## Table: mean nearest-neighbour distance, formation energy and maximum atomic spin moment for crystals that contain oxygen

This table holds the mean nearest-neighbour distance, formation energy and maximum atomic spin moment for 7 crystals that contain oxygen. None of it is measured: the numbers were computed with PBEsol, using the unnamed code. We list the mean atomic mass for reference only, since it comes from the formula and not from the calculations.

| crystal | mean nearest-neighbour distance (Å) | formation energy (eV/atom) | max. spin moment of an atom (μB) | mean atomic mass (u) |
|---|---|---|---|---|
| Ta2FeRuPb4O12 (I4/mmm) | 2.114 | -1.75 | 3.5 | 77.0 |
| HfTiNb2O8 (C222) | 2.003 | -2.91 | 0.4 | 45.0 |
| TiGaO3 (R3c) | 1.942 | -2.33 | 0.7 | 33.1 |
| Y2AlCoO6 (P-6m2) | 1.937 | -2.76 | 1.5 | 36.0 |
| NbV3O8 (C2/m) | 1.935 | -2.50 | 1.0 | 31.1 |
| Li2FeCoO4 (I-4m2) | 1.913 | -1.51 | 2.4 | 24.1 |
| Li6MnO4 (P6_3mc) | 1.904 | -1.66 | 3.5 | 14.6 |

There is a rough trend in the table: a higher formation energy mostly comes with a larger maximum atomic spin moment. An exception to watch for is TiGaO3. Its formation energy of -2.33 eV/atom is above the -2.76 eV/atom of Y2AlCoO6, and still its maximum atomic spin moment (0.7 μB) is smaller than that of Y2AlCoO6 (1.5 μB).

Not every crystal listed here need exist outside the calculation. Calculations of this kind do not show whether they can all be made, and some exist only on paper.